On the minimum direct gap and electron affinity of single layers

This section records the minimum direct gap and electron affinity calculated for 11 single layers. All values came from HSE06 calculations carried out in VASP 6.6.1. Prior to these calculations, r2SCAN had been used to relax the crystal structures.

```
crystal     minimum direct gap (eV)  electron affinity (eV)
Ti2W2MoS10                      0.5                    6.04
Ge2Bi2S5                        1.2                    4.96
HfTiS4                          1.3                    5.32
BP                              1.4                    4.03
Tl2O                            1.5                    3.71
Cs2O                            1.8                    1.09
Sc2Pb2S5                        2.1                    5.41
B2AsN                           2.2                    3.60
GaTe                            2.6                    3.50
GaTeCl                          3.4                    3.91
ZrO2                            6.4                    2.76
```

The table showed a tendency for the electron affinity to be smaller in crystals where the minimum direct gap was larger. This tendency did not hold for GaTeCl and Cs2O. Although GaTeCl had the larger minimum direct gap (3.4 eV against 1.8 eV), its electron affinity of 3.91 eV was larger than the 1.09 eV of Cs2O.